# Worked example: mean nearest-neighbour distance and surface energy of films that contain cadmium

The table lists the mean nearest-neighbour distance and surface energy of 10 films that contain cadmium. All values were calculated with MACE-MPA-0 in MACE.

| crystal | crystal structure | film | mean nearest-neighbour distance (Å) | surface energy (J/m²) |
|---|---|---|---|---|
| ZnCdHgTe3(010) | Imm2 | 6.9 Å | 2.744 | 0.159 |
| CdRh2Pb3(110) | Fmm2 | 10.0 Å | 2.786 | 0.647 |
| CdCoAs(100) | P4/nmm | 8.0 Å | 2.439 | 0.530 |
| Zn2CdSe3(010) | Imm2 | 6.2 Å | 2.474 | 0.327 |
| MgCd4Te4S(010) | Cm | 4.6 Å | 2.664 | 0.176 |
| Zn2CdHg3Se3S3(10-10) | P31m | 18.5 Å | 2.468 | 0.180 |
| CdSb(010) | Pbca | 8.3 Å | 2.828 | 0.333 |
| BeCd4Te3Se2(010) | Cm | 4.3 Å | 2.519 | 0.159 |
| MgCdSe2(110) | I-42d | 6.4 Å | 2.562 | 0.372 |
| CdAgSb(110) | half-Heusler | 11.6 Å | 2.859 | 0.462 |

3 crystals in the table contain tellurium. Their mean surface energy is 0.165 J/m². The other crystals have a mean surface energy of 0.407 J/m². In this table, knowing the surface energy does not tell us much about the mean nearest-neighbour distance.